**Crystals that contain nickel: density of states near the Fermi level, elastic constant C11 and minimum optical phonon frequency**

Let's look at 11 crystals that contain nickel. We use Quantum ESPRESSO 7.5 with PBE to calculate their density of states near the Fermi level, elastic constant C11 and minimum optical phonon frequency, and the table sums them up.

```
crystal     structure  DOS within 0.2 eV of the Fermi level (states/eV per atom)  C11 (GPa)  min. optical phonon at Γ (cm⁻¹)
NiSi2        fluorite                                                       0.30     180.76                            296.6
VNiSi    half-Heusler                                                       1.33     245.45                            267.6
V2Ni     antifluorite                                                       1.93     186.47                            213.4
FeNi3      Cu3Au type                                                       0.74     279.29                            199.9
Al2NiRu        P4/mmm                                                       0.35     280.42                            158.2
NiW3       Cu3Au type                                                       0.80     316.31                            146.2
LiNi3C          Pm-3m                                                       0.88     311.64                            137.1
Hf2NiRu       Heusler                                                       0.78     212.49                            120.4
NiCuSn         I4/mmm                                                       0.44     148.57                             91.9
NiPd            P-3m1                                                       1.98     258.77                             64.4
MgNi3Si         Pm-3m                                                       0.59     269.42                           -149.1
```

We find no clear link between elastic constant C11 and density of states near the Fermi level across this table. If we scan the elastic constant C11 column, NiW3 comes out on top and NiCuSn ends up at the bottom. When a phonon frequency in the table shows up negative, read it as imaginary. An imaginary frequency means the crystal does not stay stable in this form.